### Results for crystals that contain yttrium: mean nearest-neighbour distance, bulk modulus and transverse speed of sound

We calculated the mean nearest-neighbour distance, bulk modulus and transverse speed of sound of 14 crystals that contain yttrium with MACE-MPA-0, using MACE 0.3.16. The results are collected in the table.

```
crystal	mean nearest-neighbour distance (Å)	bulk modulus (GPa)	transverse speed of sound (km/s)
Y2NbBiO7 (Imma)	2.137	149	3.406
YAl2GaO6 (R32)	1.915	188	4.045
LuYSc2O6 (Pm)	2.101	147	3.311
NdYO3 (P3m1)	2.333	130	2.215
YSc2AlN4 (R-3m)	2.239	188	5.055
LaY3Cl12 (P-6)	2.798	24	1.888
YScInN3 (Pmmm)	2.313	176	4.360
YHg (CsCl type)	3.230	63	1.597
LaYCu2O4 (P2/m)	1.957	110	2.646
LaYAu2O4 (P-6m2)	2.115	105	1.893
Y2FeCo3B4 (C222)	2.177	147	4.068
YAlN2 (P4/mmm)	2.295	169	4.790
LaYAu2O4 (P-3m1)	2.115	105	1.890
YBiO4 (I4_1/amd)	2.088	98	2.191
```

On the whole, a higher transverse speed of sound goes together with a higher bulk modulus in this table. One exception is YAlN2. Its transverse speed of sound is higher than that of YAl2GaO6 (4.790 km/s against 4.045 km/s), and still its bulk modulus, at 169 GPa, is lower than that of YAl2GaO6, at 188 GPa.